For each of 14 sheets that contain sulfur, the table lists the mean nearest-neighbour distance, ionisation energy and electron affinity. These are computed values, obtained with rev-vdW-DF2 as implemented in VASP 6.6.1.

| crystal | form | mean nearest-neighbour distance (Å) | ionisation energy (eV) | electron affinity (eV) |
|---|---|---|---|---|
| WS3 | single layer | 2.225 | 5.919 | 4.9 |
| GaS | turned 180°, S over a hollow | 2.348 | 6.106 | 4.1 |
| MnPtS4 | single layer | 2.351 | 6.280 | 5.8 |
| PtS2 | 2 layers | 2.398 | 5.838 | 5.0 |
| WS2 | 5 layers | 2.416 | 5.358 | 4.3 |
| W2SeS3 | single layer | 2.434 | 5.722 | 3.9 |
| TiS2 | 2 layers | 2.440 | 6.677 | 6.3 |
| GeS | 3 layers | 2.445 | 5.107 | 3.7 |
| W3Se4S2 | single layer | 2.469 | 5.471 | 3.8 |
| PtSnSe2S2 | single layer | 2.487 | 5.626 | 4.9 |
| Ge2SeS | 4 layers | 2.488 | 4.882 | 3.8 |
| Ga3In3Se4S2 | 2 layers | 2.497 | 5.863 | 4.7 |
| ZrS2 | 2 layers | 2.566 | 6.555 | 5.5 |
| Ge2Sb2S5 | parallel, S over a deeper S | 2.687 | 5.567 | 5.1 |

Crystals with a larger electron affinity mostly have a higher ionisation energy as well. The tendency does not hold for Ge2Sb2S5 and GaS. With 5.1 eV against 4.1 eV, Ge2Sb2S5 has the larger electron affinity, but with 5.567 eV against 6.106 eV, its ionisation energy is lower. The mean ionisation energy is 5.185 eV for the 3 crystals that contain germanium and 5.947 eV for all others. No crystal in the table exceeds the ionisation energy of TiS2, which is 6.677 eV, and none falls below that of Ge2SeS, which is 4.882 eV.